**Calculated density of states near the Fermi level, distance to the site's neighbours and change in volume per atom of point defects in crystals that contain boron**

The table lists 8 point defects in crystals that contain boron. For each, it gives the density of states near the Fermi level, distance to the site's neighbours and change in volume per atom. The values were calculated with PBEsol in the unnamed plane-wave code.

```
crystal	crystal structure	defect	DOS within 0.4 eV of the Fermi level (states/eV per atom)	mean distance to neighbours (Å)	change in volume (%)
AlB2	P6/mmm	Ga-doped, cell of 72 atoms	0.1	1.967	2.39
ScB2	P6/mmm	Ga-doped, cell of 24 atoms	0.3	2.002	4.85
RuB2	Pmmn	P-doped, cell of 24 atoms	0.3	2.034	3.68
FeCo3B4	Pm	Mn-doped, cell of 32 atoms	0.6	2.130	0.55
TiB2	P6/mmm	12.5% Nb	0.2	2.389	1.11
TaB2	P6/mmm	Hf-doped, cell of 24 atoms	0.3	2.439	0.82
UReB4	Cmmm	Nb-doped, cell of 24 atoms	0.6	2.739	-2.06
YB6	Pm-3m	Sc-doped, cell of 28 atoms	0.1	3.051	0.18
```

A larger distance to the site's neighbours generally went with a smaller change in volume per atom. This was a tendency, not a strict rule. Ga-doped ScB2 went against this. Its distance to the site's neighbours was larger than that of Ga-doped AlB2 (2.002 Å against 1.967 Å). Yet its change in volume per atom was larger: 4.85 % against 2.39 %. The distance to the site's neighbours was largest for Sc-doped YB6 (3.051 Å) and smallest for Ga-doped AlB2 (1.967 Å).